### Comparison of densities of states near the Fermi level across crystals that contain selenium

For 9 crystals that contain selenium, the densities of states near the Fermi level were calculated with LDA, using GPAW, and the results are collected in the following table. The crystal structures had been relaxed with rev-vdW-DF2 before these calculations were made. It should be kept in mind that the mean atomic mass depends only on the formula and is not a computed result.

```
crystal             mean atomic mass (u)  DOS within 0.2 eV of the Fermi level (states/eV per atom)
Cd2SnTe2Se (P3m1)                    113                                                      0.148
WSn2Se3S3 (P3m1)                      84                                                      0.213
Cd2Sn2Te3Se (Pmm2)                   116                                                      0.227
ZnGeSeS (P-6m2)                       62                                                      0.271
WPbSe4 (P2/m)                        118                                                      0.365
VPtSe4 (P-3m1)                        94                                                      0.456
NbWTe2Se2 (P-6m2)                    115                                                      0.574
PtMoSe4 (P2/m)                       101                                                      0.619
MoPbSe4 (P3m1)                       103                                                      0.704
```

Of the crystals listed, MoPbSe4 has the highest density of states near the Fermi level (0.704 states/eV per atom), while Cd2SnTe2Se has the lowest density of states near the Fermi level (0.148 states/eV per atom). For the crystals listed here, the mean atomic mass cannot be predicted from the density of states near the Fermi level in any clear way. For the 3 crystals that contain tin, the density of states near the Fermi level averages 0.196 states/eV per atom. The remaining crystals average 0.498 states/eV per atom.